**Computed maximum zone-centre phonon frequency without LO shift, minimum direct gap and volume per atom of crystals of space group Pnma**

The following table gives the maximum zone-centre phonon frequency without LO shift, minimum direct gap and volume per atom of 9 crystals of space group Pnma. The values are results of HSE06 calculations carried out in the unnamed plane-wave code.

```
crystal  max. phonon at Γ, no LO shift (cm⁻¹)  minimum direct gap (eV)  volume per atom (Å³)
LaLuO3                                    631                     6.36                14.671
CsBaBr3                                   143                     5.52                42.612
CsSrBr3                                   176                     5.50                40.418
CsPbBr3                                   146                     3.88                39.588
CsGeBr3                                   209                     3.57                35.589
CsSnBr3                                   182                     3.39                38.500
LaLuSe3                                   206                     2.90                27.593
SnS                                       299                     1.69                25.332
Sc2Se3                                    283                     0.92                21.081
```

The maximum zone-centre phonon frequency without LO shift ranges from 143 cm⁻¹ for CsBaBr3 to 631 cm⁻¹ for LaLuO3. Sorting the table by volume per atom shows the maximum zone-centre phonon frequency without LO shift decreasing for the most part. An exception is CsSrBr3: its volume per atom is larger than that of CsPbBr3 (40.418 Å³ against 39.588 Å³), yet its maximum zone-centre phonon frequency without LO shift is higher (176 cm⁻¹ against 146 cm⁻¹). Averaged over the 5 crystals that contain bromine, the maximum zone-centre phonon frequency without LO shift is 171 cm⁻¹, against 355 cm⁻¹ for the others. Down the group the maximum zone-centre phonon frequency without LO shift falls at each step: CsGeBr3 209 cm⁻¹, CsSnBr3 182 cm⁻¹, CsPbBr3 146 cm⁻¹.